### Densities of states near the Fermi level across crystals of four elements

Table entries give the densities of states near the Fermi level for 12 crystals of four elements. These values come from revPBE calculations carried out in Quantum ESPRESSO. Before these calculations, all structures were relaxed with LDA. Mean atomic masses are taken from the formula of each crystal.

| crystal | structure | mean atomic mass (u) | DOS within 0.2 eV of the Fermi level (states/eV per atom) |
|---|---|---|---|
| Al2Ga2AsN3 | Cm | 38.8 | 0.047 |
| ZnCdPF | P-6m2 | 56.9 | 0.065 |
| Ba2TaBiO6 | P4/mmm | 76.1 | 0.104 |
| Zr2Ta2SiC3 | R3m | 76.1 | 0.317 |
| Sr2TiMnSe6 | Fm-3m | 75.2 | 0.458 |
| Ti3V2CN4 | R-3m | 31.4 | 0.483 |
| TaNbAlMo3 | Cmm2 | 98.1 | 0.500 |
| TaNbWMo3 | Cmm2 | 124.3 | 0.507 |
| Ta2Nb2SiC3 | R3m | 76.5 | 0.528 |
| TaNbNiMo3 | Cmm2 | 103.4 | 0.745 |
| TaNbAgMo3 | Cmm2 | 111.6 | 0.775 |
| TiTaNbMo3 | Cmm2 | 101.6 | 0.899 |

The density of states near the Fermi level ranges from 0.047 states/eV per atom for Al2Ga2AsN3 to 0.899 states/eV per atom for TiTaNbMo3. Where the density of states near the Fermi level is higher, the mean atomic mass is mostly higher too. The tendency does not hold for Ti3V2CN4 and Ba2TaBiO6. Of the two, Ti3V2CN4 has the higher density of states near the Fermi level, at 0.483 states/eV per atom compared with 0.104 states/eV per atom. Its mean atomic mass, however, is lower: 31.4 u compared with 76.1 u. TiTaNbMo3 and TaNbWMo3 likewise do not follow the tendency. With 0.899 states/eV per atom, TiTaNbMo3 has a higher density of states near the Fermi level than TaNbWMo3, which reaches 0.507 states/eV per atom. The mean atomic mass of TiTaNbMo3 is nonetheless lower, at 101.6 u against 124.3 u. Averaged over the 6 crystals that contain niobium, the density of states near the Fermi level is 0.659 states/eV per atom. The remaining crystals average 0.246 states/eV per atom.